# Volume per atom, minimum direct gap and density of crystals of two elements

For 16 crystals of two elements, we calculated the volume per atom, minimum direct gap and density with WC in ABINIT, and the results are collected in the table below. From the formula alone, the mean atomic mass is fixed, so it is not a computed result.

```
crystal     structure  mean atomic mass (u)  volume per atom (Å³)  minimum direct gap (eV)  density (g/cm³)
CaF2         fluorite                    26                13.238                      7.6            3.264
SiO2           P6_222                    20                13.721                      5.9            2.424
SiO2           C222_1                    20                15.627                      5.7            2.128
LiBr         wurtzite                    43                24.680                      4.8            2.921
PbF2         fluorite                    82                17.113                      4.5            7.931
LiI          wurtzite                    67                32.010                      4.3            3.472
MgS         rock salt                    28                17.491                      3.7            2.676
CdF2         fluorite                    50                13.001                      3.4            6.404
Li2Te    antifluorite                    47                22.535                      3.1            3.475
B6As             R-3m                    20                 9.166                      2.7            3.618
Rb2Se    antifluorite                    83                42.484                      2.2            3.256
SnO2            Fd-3m                    50                29.063                      1.5            2.870
ZnTe      zinc blende                    96                27.978                      1.2            5.727
SnC       zinc blende                    65                15.991                      0.7            6.787
Si5Sn           I-4m2                    43                22.114                      0.2            3.243
GeTe        rock salt                   100                25.914                      0.2            6.415
```

- Rb2Se shows the largest volume per atom in the set, 42.484 Å³, and B6As the smallest, 9.166 Å³.
- Across the table, mean atomic mass and volume per atom broadly rise together.
- For CdF2 and MgS, the trend does not hold: the mean atomic mass is 50 u for CdF2 and 28 u for MgS, whereas the volume per atom is 13.001 Å³ and 17.491 Å³, respectively, so the volume per atom of CdF2 is smaller.